For 6 crystals that contain indium, the minimum direct gaps were calculated with PBE+D3(BJ) using ABINIT. The results are collected in the following table. The mean atomic mass listed in the table is not a calculated result. It follows directly from the chemical formula.

| crystal | minimum direct gap (eV) | mean atomic mass (u) |
|---|---|---|
| In4TeSeS2 (R3m) | 0.23 | 91 |
| InP (zinc blende) | 0.60 | 73 |
| InAuP2O6 (C2) | 1.50 | 47 |
| InAgP2O6 (C2) | 1.76 | 38 |
| InCuP2O6 (C2) | 0.73 | 34 |
| Al2InB3N6 (Amm2) | 1.69 | 24 |

The largest minimum direct gap in the table belongs to InAgP2O6, at 1.76 eV. The smallest belongs to In4TeSeS2, at 0.23 eV. A larger minimum direct gap generally goes together with a lower mean atomic mass in this table. The tendency does not hold for InAuP2O6 and InCuP2O6. Although the minimum direct gap of InAuP2O6 is larger (1.50 eV, compared with 0.73 eV), its mean atomic mass of 47 u is higher than the 34 u of InCuP2O6. The minimum direct gap is not monotonic in the series InCuP2O6 0.73 eV, InAgP2O6 1.76 eV, InAuP2O6 1.50 eV, in which one element descends through its group.